The following table lists 13 crystals of space group P3m1 together with their net spin moment per atom, density and mean nearest-neighbour distance, values that were obtained from optB88-vdW calculations carried out in SIESTA. The column of mean atomic masses stands apart from the rest, as these values follow from the formula rather than from the calculations.

```
crystal	net moment per atom (μB)	density (g/cm³)	mean atomic mass (u)	mean nearest-neighbour distance (Å)
Mn2SbBr	0.00	5.30	78	2.644
CoCuAu	0.00	12.52	106	2.586
InCoCu	0.00	8.47	79	2.578
CoCuAg	0.00	9.30	77	2.572
CoCuPt	0.00	13.30	106	2.565
Mn2AsBr	0.00	4.83	66	2.478
CoCu	0.77	8.99	61	2.473
Mn2CdHgS4	1.25	4.72	69	2.472
NaCoCuS2	0.49	4.09	42	2.413
NaNiCuS2	0.20	4.13	42	2.410
VCrSe2S2	0.15	4.78	54	2.397
Mn2PBr	0.04	4.24	55	2.377
Sr3ZrTiRuO9	0.13	5.54	43	2.142
```

- For the 4 crystals that contain sulfur, the net spin moment per atom averages 0.52 μB, whereas for the remaining crystals it averages 0.10 μB.
- In most cases, a crystal whose mean atomic mass is higher than that of another has the smaller net spin moment per atom of the two, though some pairs depart from this pattern.
- The comparison between Mn2CdHgS4 and Sr3ZrTiRuO9 does not fit this picture. The mean atomic mass of Mn2CdHgS4 is 69 u, higher than the 43 u of Sr3ZrTiRuO9, but the net spin moment per atom of Mn2CdHgS4 is larger, at 1.25 μB compared with 0.13 μB.